**Point defects in crystals that contain oxygen, defect formation energy and maximum shift of a host atom from calculation**

Calculations with SevenNet-0 in SevenNet 0.13.0 give the defect formation energy and maximum shift of a host atom of the 13 point defects in crystals that contain oxygen shown in the table.

```
crystal     crystal structure                                            defect  defect formation energy (eV)  max. shift of a host atom (Å)
ScGaCu2O4               P-3m1               Sc-on-Cu antisite, cell of 32 atoms                         -2.60                          0.195
YSc3O6                     R3  Y-on-Sc antisite (site 3 of 3), cell of 40 atoms                          0.48                          0.102
Li16Nb2N8O                R-3                  N interstitial, cell of 28 atoms                          1.37                          0.630
IrO2                   rutile                       O vacancy, cell of 23 atoms                          1.95                          0.164
Ba2ZrTiO6                Amm2               Zr-on-Ba antisite, cell of 30 atoms                          2.50                          0.436
ZnCO3                    R-3c                  O interstitial, cell of 41 atoms                          2.71                          0.636
Sr2CuAsO6               Fm-3m                  O interstitial, cell of 41 atoms                          3.36                          0.337
K2NbSbO6                 Pmm2         O vacancy (site 3 of 5), cell of 29 atoms                          3.50                          0.306
ScGa3O6                 P-3m1                 Ga interstitial, cell of 31 atoms                          3.67                          1.115
MgZn5O6                    Cm         O vacancy (site 3 of 6), cell of 35 atoms                          5.05                          0.283
Mg2Zn2CdO5                R3m        Zn vacancy (site 1 of 2), cell of 29 atoms                          5.29                          0.404
Al3GaO6                    Cm         O vacancy (site 2 of 6), cell of 29 atoms                          5.97                          0.583
Mg5ZnO6                 P-6m2         O vacancy (site 1 of 4), cell of 35 atoms                          6.38                          0.082
```

The O vacancy in Mg5ZnO6 has the highest defect formation energy in the table, at 6.38 eV, and the Sc-on-Cu antisite in ScGaCu2O4 the lowest, at -2.60 eV. The defect formation energy of these crystals shows no clear dependence on their maximum shift of a host atom. Crystals that contain scandium, 3 in number, average a defect formation energy of 0.52 eV, the others 3.81 eV.